Volume per atom, maximum zone-centre phonon frequency without LO shift and minimum optical phonon frequency of crystals of three elements

Logged here are 13 crystals of three elements with their volume per atom, maximum zone-centre phonon frequency without LO shift and minimum optical phonon frequency, computed at the SevenNet-l3i5+D3(BJ) level using SevenNet.

| crystal | structure | volume per atom (Å³) | max. phonon at Γ, no LO shift (cm⁻¹) | min. optical phonon at Γ (cm⁻¹) |
|---|---|---|---|---|
| AlB2N3 | P6_3/mmc | 11.35 | 1373.1 | -436.99 |
| MgSiO3 | Cm | 9.73 | 942.0 | -48.33 |
| HfSiO4 | Cmmm | 10.19 | 821.7 | 151.93 |
| Na3SbO4 | I-43m | 13.31 | 687.5 | -46.44 |
| CaTiO3 | P4mm | 11.77 | 638.9 | 125.22 |
| ZnSn3O4 | I4mm | 17.33 | 530.2 | 76.75 |
| LaLuO3 | P3m1 | 14.39 | 516.5 | 93.35 |
| Li2BiCl5 | I4/m | 23.91 | 488.2 | -95.27 |
| In2PN | Pmc2_1 | 19.92 | 470.1 | 58.61 |
| SnPbO2 | P4mm | 18.55 | 426.3 | 95.31 |
| Mg4TeSe3 | Cm | 27.46 | 304.4 | 45.56 |
| MgZnSe2 | P3m1 | 24.39 | 289.7 | 44.00 |
| NbRhGe | half-Heusler | 17.45 | 206.0 | 174.33 |

Where the maximum zone-centre phonon frequency without LO shift is higher, the volume per atom is mostly smaller, though not in every case. Compare Li2BiCl5 and NbRhGe. Although Li2BiCl5 has the higher maximum zone-centre phonon frequency without LO shift (488.2 cm⁻¹, with 206.0 cm⁻¹ for NbRhGe), its volume per atom is larger, at 23.91 Å³ against 17.45 Å³. Taking only the 7 crystals that contain oxygen gives a mean volume per atom of 13.61 Å³. The rest of the table gives 20.75 Å³. A minus sign on a phonon frequency in this table marks it as imaginary, and a structure with such a frequency is not stable in this form.